Calculations with PBEsol, run in VASP 6.6.1, provide the band gap, ionisation energy and electron affinity of the 16 films with (001) faces listed below. Before the calculations, the structures were relaxed with PBE.

| crystal | crystal structure | film | band gap (eV) | ionisation energy (eV) | electron affinity (eV) |
|---|---|---|---|---|---|
| Mg2ZnO3(001) | Immm | 4.5 Å | 0.371 | 3.96 | 3.592 |
| Si3Ge(001) | P2/m | 20.3 Å, H-capped | 0.482 | 4.32 | 3.842 |
| GeO2(001) | P4_2/mnm | 7.3 Å | 0.405 | 7.08 | 6.675 |
| SiGe(001) | Pmma | 5.6 Å, H-capped | 1.820 | 5.26 | 3.441 |
| MgF2(001) | Pa-3 | 10.0 Å | 5.332 | 8.24 | 2.909 |
| Y2HfO5(001) | Cmcm | 5.4 Å | 2.591 | 4.08 | 1.492 |
| TaNO(001) | P2_1/c | 10.3 Å | 1.832 | 6.98 | 5.147 |
| PbS(001) | rock salt | 12.0 Å | 1.247 | 4.58 | 3.330 |
| ScAlO3(001) | C2/m | 11.5 Å | 3.327 | 6.52 | 3.189 |
| ScNbO4(001) | I4_1/a | 5.3 Å | 3.698 | 7.16 | 3.463 |
| NaBiO2(001) | C2/c | 7.2 Å | 1.285 | 4.43 | 3.148 |
| HfO2(001) | P2_1/c | 5.3 Å | 4.219 | 7.12 | 2.901 |
| AgCl(001) | rock salt | 11.2 Å | 0.982 | 5.66 | 4.674 |
| Ge(001) | P4_32_12 | 7.2 Å, H-capped | 1.397 | 5.15 | 3.755 |
| KBr(001) | rock salt | 6.7 Å | 4.325 | 5.99 | 1.665 |
| ZrO2(001) | P2_1/c | 5.3 Å | 3.886 | 7.09 | 3.203 |

At the upper end of the range of ionisation energies stands MgF2(001) with 8.24 eV, and at the lower end Mg2ZnO3(001) with 3.96 eV. A higher ionisation energy is usually accompanied by a larger band gap in this table. Not every crystal fits. GeO2(001) has a higher ionisation energy than Y2HfO5(001) (7.08 eV against 4.08 eV), but a smaller band gap (0.405 eV against 2.591 eV). For GeO2(001) the ionisation energy is 7.08 eV and for ZrO2(001) it is 7.09 eV, nearly the same value, but the band gap is 0.405 eV for the former and 3.886 eV for the latter.